Calculated maximum atomic spin moment, volume per atom and Fermi velocity of crystals of four elements

This table contains 8 crystals of four elements. Their maximum atomic spin moment, volume per atom and Fermi velocity were computed in Quantum ESPRESSO with WC.

```
crystal   structure  max. spin moment of an atom (μB)  volume per atom (Å³)  mean Fermi velocity (×10⁵ m/s)
AlCoNiIr      F-43m                              1.31                  12.1                            2.53
CoNiPtRu       Pmmm                              1.57                  12.5                            2.68
FeCoRuSi      F-43m                              2.88                  11.7                            3.21
AlCoAgIr      F-43m                              1.21                  13.8                            2.68
CoNiPdRu       Pmmm                              1.79                  12.5                            2.52
AlCoCuIr      F-43m                              0.96                  12.3                            2.71
MnCoRuSi      F-43m                              2.88                  11.8                            1.75
MnCoNiRu       Pmmm                              2.17                  11.3                            2.59
```

Crystals with a larger volume per atom tend to have a smaller maximum atomic spin moment. An exception is found in CoNiPdRu and AlCoNiIr: the volume per atom of CoNiPdRu is larger (12.5 Å³ against 12.1 Å³), yet its maximum atomic spin moment is larger (1.79 μB against 1.31 μB). The 3 crystals that contain iridium have a mean maximum atomic spin moment of 1.16 μB. For the others, the mean is 2.26 μB.